Calculated mean nearest-neighbour distance and density for 9 crystals that contain cobalt. Method: r2SCAN. Code: VASP.

```
crystal        structure  mean nearest-neighbour distance (Å)  density (g/cm³)
CoAsS             Pmn2_1                               2.2675             6.26
Th3Co3Sn2Pb         Amm2                               2.7987            11.38
CoNiSe3              R-3                               2.3625             6.96
Nb2Co2SiGe         P-4m2                               2.4336             7.52
CdCo2Ge          Heusler                               2.5885             9.42
Co3NiSi8            C2/m                               2.2937             5.07
YCo2         cubic Laves                               2.6809             7.45
Al7CoNi4Pt2           Pm                               2.4912             8.29
CoCuSnBi            P3m1                               2.5672             9.99
```

Crystals with a larger mean nearest-neighbour distance mostly have a higher density too. Not without exceptions. YCo2 is an exception with respect to Al7CoNi4Pt2. Its mean nearest-neighbour distance is larger (2.6809 Å against 2.4912 Å), but its density is lower (7.45 g/cm³ against 8.29 g/cm³).